**The work function and maximum atomic spin moment of films with (110) faces**

Calculations with rVV10 in VASP supplied the work function and maximum atomic spin moment for the 11 films with (110) faces listed here. Relaxation of the crystal structures preceded these calculations and was carried out with PBEsol.

| crystal | crystal structure | film | work function (eV) | max. spin moment of an atom (μB) |
|---|---|---|---|---|
| AlCo2Cu2(110) | Imm2 | 6.2 Å | 4.92 | 1.556 |
| Mn2CdSi(110) | P4/mmm | 7.7 Å | 4.60 | 2.661 |
| BaMnAu2(110) | P4/mmm | 9.7 Å | 2.89 | 4.011 |
| TiCu2Au(110) | P4/mmm | 8.9 Å | 4.69 | 0.264 |
| Co4CuPd(110) | – | 7 Å, Cu at the surface | 4.91 | 1.829 |
| Co4PdIr(110) | – | 7 Å, Ir at the surface | 5.26 | 1.815 |
| Fe3Pd(110) | Fm-3m | 8.3 Å | 4.97 | 2.906 |
| Co2Pd(110) | – | 7 Å, Pd at the surface | 5.09 | 1.887 |
| Co4AgPd(110) | – | 7 Å, Ag at the surface | 4.89 | 1.815 |
| FeNi(110) | P4/mmm | 10.5 Å | 4.90 | 2.873 |
| FeW3(110) | Fm-3m | 8.7 Å | 5.05 | 1.836 |

The maximum atomic spin moment ranges from 0.264 μB for TiCu2Au(110) to 4.011 μB for BaMnAu2(110). In this table, the maximum atomic spin moment and the work function show no clear relation to each other. The 3 crystals that contain copper have a mean maximum atomic spin moment of 1.216 μB, the others one of 2.476 μB.